Below are PBE values of mean nearest-neighbour distance, formation energy and density for 12 crystals that contain titanium, obtained with the unnamed code. Mean atomic masses are taken from the formulas rather than computed.

```
crystal,structure,mean nearest-neighbour distance (Å),formation energy (eV/atom),mean atomic mass (u),density (g/cm³)
Ti3TaSi8,Cm,2.5062,-0.4992,45.77,5.24
La2ScTiO6,I4/m,2.1166,-3.3068,46.66,6.01
HfTi2TaNb2N6,Pmm2,2.1711,-1.3145,60.42,9.45
Ti4WCN4,Imm2,2.1288,-1.2166,44.33,7.51
HfTi2Ge3O9,P4mm,1.9595,-2.1965,42.41,5.22
TiCo2WO8,Amm2,1.8024,-1.6686,39.80,5.00
TiCoRu3Si10,R3m,2.4099,-0.3235,46.06,5.11
Zr5TiN6,P-3m1,2.2628,-1.7058,49.00,6.95
Ti2HgN2,P4mm,2.1007,-0.8241,64.87,6.30
YTiAl2O6,I-42m,1.9489,-2.9068,28.67,4.85
TiAl4W,Amm2,2.6892,-0.2099,56.61,6.05
Ba2TiRuO6,Fm-3m,2.1707,-2.4460,51.96,6.63
```

Among these crystals, HfTi2TaNb2N6 shows the highest density and YTiAl2O6 the lowest, with 9.45 g/cm³ and 4.85 g/cm³. Where the density is higher, the mean atomic mass is usually higher too.

Ti4WCN4 and TiAl4W run against this trend. The density of Ti4WCN4 is higher (7.51 g/cm³ against 6.05 g/cm³), but its mean atomic mass is lower (44.33 u against 56.61 u). TiAl4W is less dense than Ti4WCN4 despite its heavier atoms, because they take up more room (15.55 Å³ against 9.81 Å³ per atom).